# Films that contain magnesium compared by ionisation energy, band gap and mean nearest-neighbour distance

The table below gives the calculated ionisation energy, band gap and mean nearest-neighbour distance of 14 films that contain magnesium, obtained with PBEsol in Quantum ESPRESSO 7.5.

```
crystal,crystal structure,film,ionisation energy (eV),band gap (eV),mean nearest-neighbour distance (Å)
SrMg2Bi2(11-20),P-3m1,4.8 Å,4.43,1.263,2.97
Mg2Sn(111),antifluorite,11.7 Å,3.41,0.199,2.87
Mg2Si(110),antifluorite,8.9 Å,3.88,0.525,2.69
MgCd4Te2Se3(11-20),R3m,6.6 Å,5.51,1.604,2.62
Mg3P2(111),Pn-3m,13.8 Å,4.39,1.240,2.54
MgSe(11-20),wurtzite,8.4 Å,6.35,2.833,2.52
MgZn2Te2Se(010),Imm2,4.3 Å,5.40,1.772,2.51
NaMgF3(100),Pnma,11.0 Å,8.10,5.922,2.01
MgTiIn2N4(11-20),P-6m2,8.8 Å,4.45,0.401,2.01
MgO(10-10),wurtzite,8.6 Å,5.50,2.881,1.92
MgZn3O4(010),Cm,4.9 Å,5.85,1.901,1.90
MgGeN2(100),Pna2_1,13.7 Å,4.90,1.443,1.88
MgSiO3(100),C2/m,5.2 Å,6.38,2.964,1.77
MgSiN2(110),I-42d,4.9 Å,5.07,2.021,1.77
```

At the top end, NaMgF3(100) reaches a band gap of 5.922 eV, and at the bottom end Mg2Sn(111) has 0.199 eV. The ionisation energy generally follows the band gap: where one is larger, the other is usually higher. The tendency does not hold for MgSiN2(110) against MgCd4Te2Se3(11-20): the band gap is larger for MgSiN2(110) (2.021 eV against 1.604 eV), whereas its ionisation energy is lower (5.07 eV against 5.51 eV).